**The effective electron mass and effective hole mass of sheets that contain sulfur, as calculated**

Below are the effective electron mass and effective hole mass of 10 sheets that contain sulfur, all calculated with GLLB-SC in GPAW. These calculations start from structures that had already been relaxed with rev-vdW-DF2.

| crystal | form | electron mass (mₑ) | hole mass (mₑ) |
|---|---|---|---|
| Sn2SeS | 2 layers | 0.18 | 0.325 |
| GeSnSeS | 2 layers | 0.50 | 0.520 |
| Ge2Sn2Se3S | single layer | 0.23 | 0.238 |
| ZnSnS2 | 2 layers | 0.61 | 2.331 |
| Mo2SeS3 | 2 layers | 0.51 | 1.263 |
| MoS2 | single layer | 0.45 | 0.559 |
| Ge2SeS | 2 layers | 0.26 | 0.354 |
| PdPtSe2S2 | single layer | 1.00 | 0.849 |
| WS2 | single layer | 0.31 | 0.410 |
| Ge4TeSeS2 | 2 layers | 0.22 | 0.535 |

There is a tendency for a larger effective electron mass to come with a larger effective hole mass. Against this, Ge2SeS has a larger effective electron mass than Ge4TeSeS2 (0.26 mₑ against 0.22 mₑ), while its effective hole mass is smaller: 0.354 mₑ against 0.535 mₑ. The 4 crystals that contain germanium have a mean effective hole mass of 0.412 mₑ, and the others one of 0.956 mₑ. Of all the crystals here, ZnSnS2 has the largest effective hole mass (2.331 mₑ) and Ge2Sn2Se3S the smallest (0.238 mₑ).